### Single layers that contain sulfur: effective hole mass, effective electron mass and mean nearest-neighbour distance

Calculations with rev-vdW-DF2, run in VASP, supply the effective hole mass, effective electron mass and mean nearest-neighbour distance of the 14 single layers that contain sulfur in the table.

| crystal | hole mass (mₑ) | electron mass (mₑ) | mean nearest-neighbour distance (Å) |
|---|---|---|---|
| MoS2 | 0.59 | 0.5 | 2.41 |
| Sn4Te2SeS | 0.33 | 0.2 | 2.78 |
| WMoTe2S2 | 0.58 | 0.5 | 2.51 |
| ZrPtSe2S2 | 0.70 | 0.4 | 2.48 |
| GeSnSeS | 0.34 | 0.5 | 2.56 |
| GaInS2 | 3.35 | 0.2 | 2.45 |
| CrPS4 | 1.08 | 1.1 | 2.11 |
| GaInSeS | 0.74 | 0.3 | 2.46 |
| GeSnS2 | 0.41 | 0.2 | 2.50 |
| GaInS3 | 0.77 | 0.3 | 2.35 |
| HfS2 | 0.25 | 0.4 | 2.56 |
| Ga2TeS | 0.17 | 0.2 | 2.48 |
| MgSnP2S6 | 0.82 | 0.7 | 2.20 |
| Hf2Se3S | 0.19 | 0.3 | 2.61 |

GaInS2 has the largest effective hole mass in the table, 3.35 mₑ, and Ga2TeS the smallest, 0.17 mₑ. On the whole, the mean nearest-neighbour distance falls as the effective hole mass rises: where the effective hole mass is larger, the mean nearest-neighbour distance is mostly smaller.

GeSnSeS and Ga2TeS run against this trend: GeSnSeS has the larger effective hole mass (0.34 mₑ against 0.17 mₑ), yet its mean nearest-neighbour distance is larger, 2.56 Å against 2.48 Å. Averaged over the 3 crystals that contain indium, the effective hole mass comes to 1.62 mₑ, compared with 0.50 mₑ for the rest.